Below are the gap between filled and empty levels and defect formation energy of 13 point defects in crystals that contain gallium. All values were calculated with PBEsol, using CP2K.

| crystal | crystal structure | defect | gap between filled and empty levels (eV) | defect formation energy (eV) |
|---|---|---|---|---|
| Al2GaAs3 | P3m1 | As vacancy (next to 1 Al and 3 Ga), cell of 23 atoms | 0.00 | 2.879 |
| GaIn2AsP2 | P3m1 | P vacancy (next to 3 Ga and 1 In), cell of 23 atoms | 0.00 | 2.383 |
| GaSb | zinc blende | Li interstitial, cell of 33 atoms | 0.00 | −0.149 |
| AlGaS3 | C2/m | Al-on-S antisite (next to 1 Al and 3 Ga), cell of 30 atoms | 0.00 | 2.785 |
| ScAlGaInO6 | R3 | Al-on-Ga antisite, cell of 40 atoms | 3.07 | −2.869 |
| ScAl2GaO6 | R3 | Al-on-Ga antisite, cell of 40 atoms | 4.45 | −2.858 |
| Ga2SbAs | P-4m2 | As vacancy, +2.4% biaxial strain in the (001) plane, cell of 31 atoms | 0.00 | 2.687 |
| GaAlP2 | R3m | Ga-on-Al antisite, cell of 28 atoms | 1.50 | 0.342 |
| AlGa3GeO8 | Cm | H interstitial, cell of 27 atoms | 0.00 | 1.387 |
| Ga5BAs6 | P3m1 | Li interstitial, cell of 49 atoms | 0.00 | −0.106 |
| MgAlGaSe4 | I-4 | Mg interstitial, cell of 36 atoms | 0.00 | 1.272 |
| AlGaSbAs | R3m | Al-on-Ga antisite, cell of 28 atoms | 0.00 | −0.177 |
| Al2GaInN4 | I-4 | Ga-on-In antisite, cell of 32 atoms | 2.04 | −1.142 |

Highest value of defect formation energy: the As vacancy in Al2GaAs3, 2.879 eV. Lowest value: the Al-on-Ga antisite in ScAlGaInO6, −2.869 eV. The gap between filled and empty levels tends to fall as the defect formation energy rises. An exception: the Ga-on-Al antisite in GaAlP2, with a higher defect formation energy than the Al-on-Ga antisite in AlGaSbAs (0.342 eV against −0.177 eV), has a gap between filled and empty levels of 1.50 eV, which is larger than the 0.00 eV of the Al-on-Ga antisite in AlGaSbAs.

The defects considered carry no charge, and the reference for exchanged atoms is the pure elements.